The table below lists the density and lattice parameter a of 7 crystals with the Heusler structure that contain zinc, all calculated with PBE in Quantum ESPRESSO.

```
crystal  density (g/cm³)  a (Å)
La2ZnHg            7.909   7.70
Y2ZnHg             7.510   7.32
LiMg2Zn            2.756   6.63
Zn2GaSi            5.657   6.45
ScZn2Au            9.369   6.42
Zn2CuAu           11.095   6.16
Zn2FeSi            6.384   6.07
```

Of all the crystals listed, Zn2CuAu has the highest density (11.095 g/cm³) and LiMg2Zn the lowest (2.756 g/cm³). The lattice parameter a and the density do not appear to be connected in any evident way here. By lattice parameter a alone, Zn2GaSi (6.45 Å) and ScZn2Au (6.42 Å) are hard to tell apart. Their densities, 5.657 g/cm³ and 9.369 g/cm³, are clearly different.